Quantum ESPRESSO calculations at the PBE+D3(BJ) level supplied the mean nearest-neighbour distance, formation energy and lattice parameter b of the 9 crystals of space group P2/m collected here. Some of the crystals in this list exist only on paper, and calculations of this kind do not reveal which of them can be made.

```
crystal   mean nearest-neighbour distance (Å)  formation energy (eV/atom)   b (Å)
MgZnH4O4                                 1.19                     −1.4740  3.1825
GaCuH4O4                                 1.20                     −0.9661  3.1594
GaAgH4O4                                 1.23                     −0.9866  3.1718
MgZnCl4                                  2.48                     −1.6003  3.5881
CaZnCl4                                  2.52                     −1.8569  3.8125
MgCdCl4                                  2.54                     −1.5944  3.7339
GeSnSe4                                  2.62                     −0.2418  3.7256
BiSbTe3                                  3.05                     −0.1730  4.3246
SnPbI4                                   3.20                     −0.8852  4.5093
```

Crystals with a larger mean nearest-neighbour distance tend to have a larger lattice parameter b as well. GeSnSe4 and CaZnCl4 do not fit the pattern. The mean nearest-neighbour distance of GeSnSe4, 2.62 Å, is larger than that of CaZnCl4, 2.52 Å, but its lattice parameter b is smaller: 3.7256 Å versus 3.8125 Å.

Those that contain oxygen, 3 in all, reach a mean lattice parameter b of 3.1712 Å, while the remaining crystals average 3.9490 Å. No other crystal in the table reaches the lattice parameter b of SnPbI4, 4.5093 Å, and none falls below that of GaCuH4O4, 3.1594 Å.